## Results for crystals that contain arsenic: formation energy and density

With VASP, the formation energy and density were computed at the RPBE+D3 level for 11 crystals that contain arsenic, which are collected in the following table.

```
crystal,structure,formation energy (eV/atom),density (g/cm³)
InB3As4,P-43m,0.2387,5.33
B2SbAs,P-4m2,0.2137,5.64
In6Sb3AsP2,P31m,-0.1397,5.23
In6Sb3As2P,P31m,-0.1515,5.33
In2SbAs,P-4m2,-0.1729,5.43
In4SbAs3,P3m1,-0.1972,5.40
Ga2SbAs,P-4m2,-0.2406,5.27
Ga4SbAs3,P3m1,-0.2822,5.20
Al2SbAs,P-4m2,-0.2920,3.95
GaAs,zinc blende,-0.3673,5.13
Al4SbAs3,P3m1,-0.3727,3.81
```

A tendency is seen for the density to be higher where the formation energy is higher. One deviation is found for In6Sb3AsP2 and In4SbAs3. The formation energy is -0.1397 eV/atom for In6Sb3AsP2 and -0.1972 eV/atom for In4SbAs3, while the density is 5.23 g/cm³ and 5.40 g/cm³, so the density of In6Sb3AsP2 is lower despite its higher formation energy. The formation energy of GaAs is -0.3673 eV/atom and that of Al4SbAs3 is -0.3727 eV/atom, so the two are close in this respect. Their density, however, is 5.13 g/cm³ and 3.81 g/cm³ respectively.